For 9 point defects in crystals that contain magnesium, the distance to the site's neighbours, change in volume per atom and substitution energy were calculated with MACE-MPA-0 using MACE 0.3.16, and the results are collected in the table below.

```
crystal     crystal structure                                                              defect  mean distance to neighbours (Å)  change in volume (%)  substitution energy (eV)
Mg5ZnO6                  P2/m                                          Cu-doped, cell of 48 atoms                            2.197                  -0.1                       1.8
Mg2ZnCd2S5               Imm2                                          Cl-doped, cell of 30 atoms                            2.746                   0.7                       0.0
MgZnCd4S6                P3m1                                          Hg-doped, cell of 48 atoms                            2.578                   0.1                       1.1
Mg2ZnCdO4                Amm2                                          Al-doped, cell of 32 atoms                            1.826                  -0.5                      -3.1
MgZnO2                     Pm                                           H-doped, cell of 32 atoms                            2.082                   0.9                       5.2
MgTiIn2N4               P-6m2                                          Ge-doped, cell of 32 atoms                            1.912                  -2.1                      -1.0
CsMgCl3              P6_3/mmc                                          Ba-doped, cell of 30 atoms                            3.622                  -4.5                       0.0
MgZn2O3                 P-3m1  Ag-doped, +3% biaxial strain in the (0001) plane, cell of 24 atoms                            2.308                   1.6                       5.9
MgSiO3                   Pnma                                           S-doped, cell of 40 atoms                            2.227                   4.5                       6.2
```

Sorting the table by substitution energy shows the change in volume per atom generally increasing as well, with some exceptions. The tendency does not hold for Cu-doped Mg5ZnO6 and Cl-doped Mg2ZnCd2S5. The substitution energy is 1.8 eV for Cu-doped Mg5ZnO6 and 0.0 eV for Cl-doped Mg2ZnCd2S5, while the change in volume per atom is -0.1 % and 0.7 % respectively, so the change in volume per atom of Cu-doped Mg5ZnO6 is smaller. Averaged over the 3 crystals that contain cadmium, the substitution energy is -0.7 eV. The remaining crystals average 3.0 eV.

The energies below are for neutral defects, taking the pure elements as the source and sink of the exchanged atoms.